Computed density of states near the Fermi level, Fermi velocity and maximum atomic spin moment for crystals that contain nickel

We calculated the density of states near the Fermi level, Fermi velocity and maximum atomic spin moment of 11 crystals that contain nickel. The method was SCAN. The calculations ran in VASP 6.6.1. The mean atomic mass is not a result of the calculations. It follows from the formula.

| crystal | structure | DOS within 0.2 eV of the Fermi level (states/eV per atom) | mean atomic mass (u) | mean Fermi velocity (×10⁵ m/s) | max. spin moment of an atom (μB) |
|---|---|---|---|---|---|
| MnNi | CsCl type | 0.48 | 56.82 | 4.84 | 3.8 |
| FeNi | P4/mmm | 0.58 | 57.27 | 5.47 | 2.9 |
| FeNi3 | Cu3Au type | 0.57 | 57.98 | 3.98 | 3.2 |
| FeCo2Ni | C2/m | 0.67 | 58.10 | 4.08 | 2.9 |
| Co2NiCu | I4/mmm | 0.89 | 60.03 | 3.35 | 1.9 |
| CoNiCu | I4mm | 0.69 | 60.39 | 3.96 | 1.9 |
| Ni2Pd | CdI2 type | 1.11 | 74.60 | 3.23 | 0.9 |
| NiCuRh | I4mm | 0.87 | 75.05 | 3.78 | 0.9 |
| CdNi2Ru | Heusler | 0.97 | 82.72 | 2.72 | 1.7 |
| Ni3Pt | Cu3Au type | 1.18 | 92.79 | 2.73 | 0.9 |
| NiPt | P4/mmm | 0.87 | 126.89 | 4.65 | 1.0 |

The maximum atomic spin moment and the density of states near the Fermi level tend to move in opposite directions. There may be exceptions. Compare CdNi2Ru with NiCuRh. CdNi2Ru has a maximum atomic spin moment of 1.7 μB, NiCuRh one of 0.9 μB. Still, CdNi2Ru has a higher density of states near the Fermi level, with 0.97 states/eV per atom against 0.87 states/eV per atom. 3 crystals in the table contain iron. Their mean maximum atomic spin moment is 3.0 μB. The mean for the others is 1.6 μB.